Crystals of space group I-42d: calculated Debye temperature and volume per atom

The table lists the Debye temperature and volume per atom of 20 crystals of space group I-42d, calculated with MACE-MPA-0 in MACE 0.3.16.

| crystal | elastic Debye temperature (K) | volume per atom (Å³) |
|---|---|---|
| Ge2SnN4 | 475.9 | 12.906 |
| LiCuH2 | 446.9 | 8.724 |
| Zn2GeO4 | 398.1 | 12.646 |
| Al2TeC | 391.4 | 18.756 |
| GeO2 | 305.7 | 17.098 |
| Ga2SiSe | 268.1 | 23.588 |
| Ga2GeS | 266.9 | 22.785 |
| AlAgS2 | 262.8 | 21.767 |
| Si2SnC | 259.0 | 17.056 |
| GeS2 | 248.6 | 25.342 |
| LiGaSe2 | 239.2 | 24.188 |
| Ga2GeSe | 216.2 | 24.661 |
| CdGeAs2 | 214.1 | 26.335 |
| Cd2GeO4 | 206.9 | 15.073 |
| SnO2 | 187.7 | 22.938 |
| La4Sn2Pb | 185.7 | 33.897 |
| ZrS2 | 178.3 | 30.784 |
| ZnCdTe2 | 177.5 | 33.079 |
| GeSe2 | 170.8 | 28.803 |
| NaGaSe2 | 163.9 | 27.224 |

For La4Sn2Pb, a volume per atom of 33.897 Å³ is obtained, the largest in the table. The smallest, 8.724 Å³, is obtained for LiCuH2. Crystals with a higher Debye temperature tend to have a smaller volume per atom, though not without exceptions. An exception is seen for Ga2SiSe and Cd2GeO4: Ga2SiSe has the higher Debye temperature of the two (268.1 K against 206.9 K), yet its volume per atom is larger (23.588 Å³ against 15.073 Å³). For SnO2 (187.7 K) and La4Sn2Pb (185.7 K), the Debye temperature is nearly the same, whereas the volume per atom is 22.938 Å³ for the former and 33.897 Å³ for the latter.